We calculated the mean nearest-neighbour distances for 14 crystals with the rock-salt structure, using RPBE in SIESTA 5.4.2, and collected the results in the table that follows. The mean atomic mass column is different from the others, since it comes straight from the formula rather than from any calculation.

```
crystal	mean atomic mass (u)	mean nearest-neighbour distance (Å)
LaAs	107	3.13
SnSe	99	3.09
LaP	85	3.05
LaN	76	2.68
SnO	67	2.60
LuN	94	2.40
HfC	95	2.34
ScN	29	2.27
NbC	52	2.25
TaC	96	2.25
NbN	53	2.22
MgO	20	2.16
VC	31	2.09
AlN	20	2.04
```

LaAs comes out with the largest mean nearest-neighbour distance in the table, 3.13 Å, while AlN has the smallest, 2.04 Å. There is a tendency here: where the mean atomic mass is higher, the mean nearest-neighbour distance is usually larger too. Compare TaC with SnO. The mean atomic mass is higher for TaC (96 u against 67 u), but the mean nearest-neighbour distance of TaC is smaller (2.25 Å against 2.60 Å). We see the same kind of exception again with HfC and LaN. Here HfC has the higher mean atomic mass, 95 u against 76 u for LaN, so you might expect its mean nearest-neighbour distance to follow, but the mean nearest-neighbour distance of HfC is smaller, at 2.34 Å compared with 2.68 Å.